Calculated band gap, ionisation energy and electron affinity of films with (001) faces that contain oxygen

Here we compare 14 films with (001) faces that contain oxygen. For each one the table gives the band gap, ionisation energy and electron affinity. The values come from HSE06 calculations in VASP. PBEsol provides the relaxed structures. The calculations here start from them.

| crystal | crystal structure | film | band gap (eV) | ionisation energy (eV) | electron affinity (eV) |
|---|---|---|---|---|---|
| MgO(001) | rock salt | 16.8 Å | 5.0 | 6.4 | 1.4 |
| LiAlO2(001) | P4_12_12 | 4.7 Å | 5.0 | 7.2 | 2.2 |
| AlGaSi2O7(001) | – | 9 Å, Ga at the surface | 5.8 | 7.9 | 2.2 |
| HfO2(001) | P2_1/c | 5.2 Å | 5.9 | 8.2 | 2.3 |
| YNbO4(001) | P2/c | 13.1 Å | 4.9 | 8.3 | 3.3 |
| MgGeO3(001) | C2/c | 10.2 Å | 4.2 | 7.5 | 3.3 |
| HfTiO4(001) | – | 7 Å, O at the surface | 4.7 | 8.2 | 3.5 |
| TiO2(001) | Pbcn | 12.2 Å | 3.9 | 7.9 | 3.9 |
| MnWO4(001) | P2/c | 10.0 Å | 2.7 | 6.7 | 4.0 |
| TiGe2O6(001) | C2 | 11.6 Å | 5.3 | 9.5 | 4.2 |
| Ti3SeO5(001) | – | 14 Å, Se at the surface | 2.6 | 7.3 | 4.6 |
| SiGeO4(001) | P-42_1m | 16.7 Å | 2.8 | 7.7 | 4.9 |
| TiSiO4(001) | P2_1 | 4.8 Å | 2.2 | 7.2 | 5.0 |
| GeSnO4(001) | P-42_1m | 6.1 Å | 3.0 | 9.2 | 6.2 |

The table shows a trend. The band gap is usually smaller in crystals whose electron affinity is larger. MgGeO3(001) has an electron affinity of 3.3 eV and a band gap of 4.2 eV. TiGe2O6(001) has a larger electron affinity, 4.2 eV. Its band gap, 5.3 eV, is nonetheless larger. This pair goes against the trend.

HfO2(001) and MgO(001) give one more counterexample. Here HfO2(001) has the larger electron affinity: 2.3 eV versus 1.4 eV. But the band gap of HfO2(001) is 5.9 eV, and that value is larger than the 5.0 eV of MgO(001). HfO2(001) has the largest band gap in the table, at 5.9 eV. TiSiO4(001) has the smallest, at 2.2 eV.